The table lists the minimum direct gaps of 10 crystals that contain silicon, calculated with HSE06 in VASP. The crystal structures had been relaxed beforehand with PBEsol. The column of mean atomic mass follows from the chemical formula and was not calculated.

| crystal | structure | mean atomic mass (u) | minimum direct gap (eV) |
|---|---|---|---|
| SiC2N4 | Pn-3m | 15 | 5.596 |
| SiO2 | Cmcm | 20 | 7.234 |
| Ti3SiO8 | R-3 | 25 | 3.584 |
| Si2GeN4 | R3m | 26 | 3.981 |
| CaMgSi | Pnma | 31 | 0.276 |
| SiGe5C6 | P31m | 39 | 1.278 |
| Si3Ge | R3m | 39 | 1.838 |
| HfSi2N4 | R3m | 42 | 3.515 |
| SiGe | P-3m1 | 50 | 0.798 |
| SiGe | I2_12_12_1 | 50 | 1.240 |

The minimum direct gap ranges from 0.276 eV for CaMgSi to 7.234 eV for SiO2. A higher mean atomic mass is, for the most part, accompanied by a smaller minimum direct gap.

The tendency does not hold for HfSi2N4 and CaMgSi. Although HfSi2N4 has a higher mean atomic mass (42 u, compared with 31 u), its minimum direct gap is larger: 3.515 eV against 0.276 eV. Averaged over the 5 crystals that contain germanium, the minimum direct gap is 1.827 eV. Over the remaining crystals it is 4.041 eV.